For each of 10 point defects in crystals that contain oxygen, the distance to the site's neighbours and change in volume per atom were calculated with MACE-MPA-0+D3(BJ), using MACE, and are entered in the table.

<table>
<tr><th>crystal</th><th>crystal structure</th><th>defect</th><th>mean distance to neighbours (Å)</th><th>change in volume (%)</th></tr>
<tr><td>AlGa3O6</td><td>R3</td><td>4.76% Ge</td><td>1.9382</td><td>−0.069</td></tr>
<tr><td>MgZnO2</td><td>P-4m2</td><td>Cu-doped, cell of 32 atoms</td><td>2.0065</td><td>0.293</td></tr>
<tr><td>LiTaO3</td><td>R3c</td><td>Co-doped, cell of 40 atoms</td><td>1.8988</td><td>−1.592</td></tr>
<tr><td>SrWO4</td><td>I4_1/a</td><td>12.5% N</td><td>1.8279</td><td>−0.071</td></tr>
<tr><td>SiO2</td><td>Ima2</td><td>4.17% N</td><td>1.6317</td><td>0.354</td></tr>
<tr><td>GaCuO2</td><td>Pna2_1</td><td>S-doped, cell of 32 atoms</td><td>2.2204</td><td>2.220</td></tr>
<tr><td>Na2CO3</td><td>C2/m</td><td>12.5% B</td><td>1.3878</td><td>0.235</td></tr>
<tr><td>ZrO2</td><td>P2_1/c</td><td>Cl-doped, cell of 24 atoms</td><td>2.5814</td><td>2.556</td></tr>
<tr><td>Ti4Bi2O11</td><td>C2/m</td><td>P-doped, cell of 34 atoms</td><td>2.1483</td><td>3.195</td></tr>
<tr><td>Sr2HfTiO6</td><td>I4/m</td><td>16.7% N</td><td>2.0165</td><td>1.713</td></tr>
</table>

The change in volume per atom broadly follows the distance to the site's neighbours: a larger distance to the site's neighbours usually comes with a larger change in volume per atom. Against the trend, AlGa3O6 with 4.76% Ge has a change in volume per atom of −0.069 %, smaller than the 0.354 % of SiO2 with 4.17% N, even though its distance to the site's neighbours of 1.9382 Å is larger than the 1.6317 Å of SiO2 with 4.17% N.